**Computed elastic constant C11, minimum optical phonon frequency, volume per atom and Young's modulus for crystals that contain aluminium**

Here we collect elastic constant C11, minimum optical phonon frequency, volume per atom and Young's modulus of 12 crystals that contain aluminium, each value calculated with MACE-MPA-0 using MACE.

\begin{tabular}{lrrrr}
\hline
crystal & C11 (GPa) & min. optical phonon at Γ (cm⁻¹) & volume per atom (Å³) & Young's modulus (GPa) \\
\hline
AlCu2Ru (F-43m) & 207.5 & 160.82 & 12.8 & 153.07 \\
Ti3AlCu4 (Im-3m) & 116.5 & -64.73 & 14.2 & 68.24 \\
ZrTaAlC (P-6m2) & 272.0 & 57.25 & 15.7 & 223.16 \\
AlCu9Pt2 (P4/mmm) & 183.9 & 69.92 & 12.8 & 134.98 \\
AlIn2AsP2 (I-4m2) & 122.7 & 61.17 & 25.3 & 80.11 \\
AlGa2Sb3 (I-4m2) & 91.9 & 56.61 & 29.8 & 65.70 \\
VAlCo2 (Heusler) & 215.1 & 195.25 & 11.9 & 137.96 \\
Al4CdCuO8 (F-43m) & 219.8 & 128.31 & 10.3 & 178.82 \\
TiAlCuRh (P4mm) & 201.3 & 111.04 & 14.0 & 123.10 \\
TiAl2Ru3 (P-3m1) & 349.7 & 159.55 & 14.0 & 294.97 \\
Zr3Al3Cu2Pt (P-62m) & 172.7 & 94.26 & 17.3 & 141.35 \\
Al2CoPt (P3m1) & 205.1 & 26.22 & 14.3 & 136.20 \\
\hline
\end{tabular}

- The elastic constant C11 spans from 91.9 GPa for AlGa2Sb3 to 349.7 GPa for TiAl2Ru3.
- We see a general tendency for a higher elastic constant C11 to go with a higher Young's modulus.
- Compare TiAlCuRh with Zr3Al3Cu2Pt: the elastic constant C11 of TiAlCuRh is higher (201.3 GPa against 172.7 GPa), and still its Young's modulus is lower, at 123.10 GPa against 141.35 GPa.

Negative entries in the phonon table stand for imaginary frequencies. An imaginary frequency means that the structure is not stable in this form.